# Selected crystals that contain silver: calculated Fermi velocity, volume per atom and density of states near the Fermi level

The 13 crystals that contain silver below are listed with their Fermi velocity, volume per atom and density of states near the Fermi level, computed by AM05 in SIESTA. The mean atomic mass is fixed by the formula and does not depend on the calculations.

```
crystal,structure,mean Fermi velocity (×10⁵ m/s),volume per atom (Å³),DOS within 0.2 eV of the Fermi level (states/eV per atom),mean atomic mass (u)
Zr2Ag,I4/mmm,4.189,20.614,0.612,97
ScAg,CsCl type,4.475,19.362,0.833,76
ZrAg,P4/nmm,5.074,19.354,0.548,100
TiAg,WC type,2.662,16.504,1.307,78
AlAg3,Fm-3m,13.441,16.404,0.263,88
LiAg3,I4/mmm,11.051,16.174,0.284,83
AgW,Cmmm,5.575,16.154,0.706,146
LiAg2Ge,Heusler,10.465,15.760,0.241,74
AgRe,Cmmm,5.698,15.577,0.766,147
TiAgPtRu,F-43m,2.396,14.984,1.050,113
AgRu,P4/mmm,3.703,14.960,1.396,104
AgRhRu2,P3m1,3.640,14.204,1.062,103
Al2NiAg,Heusler,10.796,13.762,0.230,55
```

A higher density of states near the Fermi level mostly goes with a lower Fermi velocity in these crystals. Counter to this, AgRu combines a higher density of states near the Fermi level than TiAgPtRu (1.396 states/eV per atom against 1.050 states/eV per atom) with a higher Fermi velocity (3.703 ×10⁵ m/s against 2.396 ×10⁵ m/s). Within the table, the 3 crystals that contain ruthenium show a mean Fermi velocity of 3.246 ×10⁵ m/s, compared with 7.343 ×10⁵ m/s for those that do not.